Here we have 13 films that contain phosphorus, and for each one the band gap, ionisation energy and electron affinity were calculated with HSE03, using VASP 6.6.1. The crystal structures were relaxed beforehand with PBEsol, and these calculations start from those structures.

| crystal | crystal structure | film | band gap (eV) | ionisation energy (eV) | electron affinity (eV) |
|---|---|---|---|---|---|
| In2SbP(110) | – | 8 Å, Sb at the surface | 0.886 | 4.511 | 3.62 |
| In3AsP2(11-20) | P3m1 | 10.5 Å | 1.408 | 5.377 | 3.97 |
| In2AsP(110) | – | 9 Å, P at the surface | 1.423 | 5.377 | 3.95 |
| Be3Si3AsP5(11-20) | – | 11 Å, As at the surface | 0.651 | 5.506 | 4.85 |
| InP(110) | – | 8 Å, P at the surface | 1.800 | 5.541 | 3.74 |
| Al6SbAs2P3(100) | C2 | 18.0 Å | 1.249 | 5.617 | 4.37 |
| Ga3As2P(100) | Imm2 | 3.9 Å | 2.162 | 5.648 | 3.49 |
| AlGaInP3(11-20) | P3m1 | 5.9 Å | 0.990 | 5.779 | 4.79 |
| Al3As2P(11-20) | P3m1 | 9.9 Å | 1.281 | 5.810 | 4.53 |
| Al5As3P2(010) | Cm | 7.9 Å | 1.729 | 5.892 | 4.16 |
| Al4InP5(11-20) | R3m | 7.8 Å | 1.872 | 6.001 | 4.13 |
| Al2GaP2N(11-20) | P3m1 | 3.6 Å | 2.435 | 6.025 | 3.59 |
| Al4GaP5(11-20) | R3m | 3.9 Å | 2.700 | 6.316 | 3.62 |

Looking across the table, a larger band gap tends to come with a smaller electron affinity. An exception is Al5As3P2(010): its band gap is larger than that of In2SbP(110) (1.729 eV against 0.886 eV), yet its electron affinity is larger (4.16 eV against 3.62 eV).